The table lists the Poisson's ratio and formation energy of 6 crystals that contain oxygen, calculated with MACE-MPA-0 in MACE 0.3.16.

```
crystal      structure  Poisson's ratio  formation energy (eV/atom)
Na6BiSbO8           P2           0.2331                      -1.653
LuScAl2O6         P3m1           0.2572                      -3.275
Ba4Zr5PbO15     P4/mmm           0.2724                      -3.212
Hf3GeO8           P2/m           0.2876                      -3.171
MgCdSn2O6           Cm           0.3205                      -1.838
Ba2SbPO6         Fm-3m           0.3335                      -2.179
```

No consistent trend connects the formation energy with the Poisson's ratio in this table. Of all crystals listed, Na6BiSbO8 has the highest formation energy (-1.653 eV/atom), while LuScAl2O6 has the lowest formation energy (-3.275 eV/atom).